# Table of mean nearest-neighbour distance and density of states near the Fermi level for crystals that contain phosphorus

In this exercise we look at 10 crystals that contain phosphorus. Their mean nearest-neighbour distance and density of states near the Fermi level were calculated with RPBE, using SIESTA, and are listed in the table. One column is not a calculated result: the mean atomic mass, which is fixed by the formula.

| crystal | mean nearest-neighbour distance (Å) | DOS within 0.2 eV of the Fermi level (states/eV per atom) | mean atomic mass (u) |
|---|---|---|---|
| Ga2SbP (P3m1) | 2.51 | 0.05 | 73 |
| Al2PN (R-3m) | 2.25 | 0.20 | 25 |
| TaNbP2 (Imm2) | 2.56 | 0.19 | 84 |
| ZnNiPCl (I-4m2) | 2.38 | 0.57 | 48 |
| WP (WC type) | 2.48 | 0.41 | 107 |
| Al4AsP3 (R-3m) | 2.55 | 0.29 | 34 |
| AlSbP2 (P-4m2) | 2.50 | 0.30 | 53 |
| Rb4CuPBr3 (P-6m2) | 3.19 | 0.26 | 75 |
| CrP (Pnma) | 2.32 | 0.90 | 41 |
| Ga2PN (P3m1) | 2.12 | 0.08 | 46 |

At the top of the range of density of states near the Fermi level is CrP with 0.90 states/eV per atom. At the bottom is Ga2SbP with 0.05 states/eV per atom. Comparing the density of states near the Fermi level with the mean nearest-neighbour distance does not reveal any clear pattern here.